Computed values for crystals that contain scandium: formation energy, band gap and density

Calculations with r2SCAN in VASP give the formation energy, band gap and density for each of the 10 crystals that contain scandium in the table.

| crystal | structure | formation energy (eV/atom) | band gap (eV) | density (g/cm³) |
|---|---|---|---|---|
| LaYSc3BiO9 | Cm | -3.3114 | 3.591 | 6.0 |
| CaLaScO4 | I4mm | -3.0276 | 2.856 | 4.6 |
| YSc4N5 | I4/m | -2.1344 | 0.427 | 4.6 |
| YScAl2N4 | R-3m | -1.6094 | 0.963 | 4.8 |
| Li2ScAsS4 | C2/m | -1.3365 | 1.805 | 3.0 |
| ScAl2InSe6 | Cm | -1.0944 | 1.325 | 4.7 |
| Sc4In2BN7 | I4mm | -0.9768 | 0.000 | 5.4 |
| ScIn5N6 | P-4m2 | -0.4059 | 0.415 | 6.3 |
| Mg2Sc | P6_3/mmc | 0.0268 | 0.000 | 2.2 |
| ScZr3 | Cu3Au type | 0.0472 | 0.000 | 5.6 |

Comparing the density with the formation energy, no clear pattern appears in these data. Of the crystals in the table, ScIn5N6 has the highest density (6.3 g/cm³) and Mg2Sc has the lowest density (2.2 g/cm³).